### Computed band gap and ionisation energy of sheets that contain phosphorus

We calculated band gap and ionisation energy for 12 sheets that contain phosphorus. The method was HSE06 and the program was VASP 6.6.1. The results are collected in the table below. The crystal structures were relaxed beforehand with PBEsol, a different method from the one used for these values.

```
crystal    band gap (eV)  ionisation energy (eV)
SiP                  2.5                   6.135
CdPO3                3.2                   8.719
CdSnP2S6             2.6                   6.041
AlPS4                3.2                   6.901
CoPS4                2.2                   6.529
Sb2PICl2             1.5                   5.404
Al4PN3               2.6                   5.423
Sr2SbPSe6            2.6                   6.682
Bi2PICl2             1.9                   5.556
AlP                  3.2                   5.849
Al4P3N               2.1                   5.731
Al2PN                1.8                   5.096
```

On the whole, a higher ionisation energy goes with a larger band gap in this table. A few crystals may not follow this. The tendency does not hold everywhere. Take CoPS4 and Al4PN3. The ionisation energy of CoPS4 is 6.529 eV and that of Al4PN3 is 5.423 eV, so CoPS4 has the higher ionisation energy. Even so, the band gap of CoPS4 is smaller than that of Al4PN3, 2.2 eV compared with 2.6 eV.